# Exercise: maximum gap near the Fermi level, change in volume per atom and distance to the site's neighbours of boron-doped crystals

This exercise uses calculated data for 10 boron-doped crystals. The table gives maximum gap near the Fermi level, change in volume per atom and distance to the site's neighbours, obtained with PBE in the unnamed code.

| crystal | crystal structure | defect | max. gap near the Fermi level (eV) | change in volume (%) | mean distance to neighbours (Å) |
|---|---|---|---|---|---|
| HfZn2SnO6 | R3 | B-doped, cell of 40 atoms | 2.3 | 1.0 | 1.4156 |
| SiO2 | P4_2/mnm | B-doped, cell of 24 atoms | 4.9 | 1.7 | 1.9395 |
| MgHfSi2O7 | C2 | B-doped, cell of 33 atoms | 4.4 | -1.9 | 1.4876 |
| BeF2 | P3_121 | B-doped, cell of 27 atoms | 7.8 | 5.7 | 1.4252 |
| SiGe | P3m1 | B-doped, cell of 24 atoms | 0.4 | -3.6 | 2.1391 |
| SiC | P6_3mc | B-doped, cell of 32 atoms | 1.5 | 1.4 | 1.9539 |
| Si3Se2O4 | C2 | B-doped, cell of 27 atoms | 2.4 | -2.0 | 1.4166 |
| SiGeO4 | Cmmm | B-doped, cell of 48 atoms | 2.7 | 0.9 | 1.9870 |
| SiSn | R3m | B-doped, cell of 30 atoms | 0.3 | -2.8 | 2.3337 |
| SnC | P6_3mc | B-doped, cell of 36 atoms | 0.5 | 0.8 | 2.2277 |

Of all the crystals, B-doped BeF2 has the largest change in volume per atom, with 5.7 %. At the other end stands B-doped SiGe, with -3.6 %. Compare any two crystals in the table. In most cases, the one with the larger change in volume per atom also has the larger maximum gap near the Fermi level. B-doped SiC and B-doped MgHfSi2O7 run against this tendency. Although B-doped SiC has the larger change in volume per atom (1.4 %, compared with -1.9 % for B-doped MgHfSi2O7), its maximum gap near the Fermi level of 1.5 eV is smaller than the 4.4 eV of B-doped MgHfSi2O7.